Crystals of the Cu3Au type that contain platinum: lattice parameter a and shear modulus

Calculations with SevenNet-l3i5 in SevenNet provided the lattice parameter a and shear modulus for the 17 crystals of the Cu3Au type that contain platinum in the following table.

```
crystal  a (Å)  shear modulus (GPa)
Pt3Pb     4.13                38.51
Au3Pt     4.11                28.87
Ag3Pt     4.10                39.71
Pt3Sn     4.06                42.47
ZrPt3     4.05                66.15
InPt3     4.05                50.20
AgPt3     4.01                50.08
PdPt3     3.97                58.82
Pd3Pt     3.95                56.96
TiPt3     3.95                72.30
GaPt3     3.95                60.87
MnPt3     3.93                83.71
Fe3Pt     3.74                30.27
Cu3Pt     3.72                60.15
Mn3Pt     3.67                82.70
Co3Pt     3.65                99.87
Ni3Pt     3.65                76.64
```

On the whole, the shear modulus runs against the lattice parameter a, with a larger lattice parameter a usually accompanied by a lower shear modulus. For ZrPt3 and Fe3Pt, the tendency is reversed. Although ZrPt3 has the larger lattice parameter a (4.05 Å against 3.74 Å), its shear modulus of 66.15 GPa is higher than that of Fe3Pt, 30.27 GPa. For shear modulus, the extremes are Co3Pt with 99.87 GPa and Au3Pt with 28.87 GPa.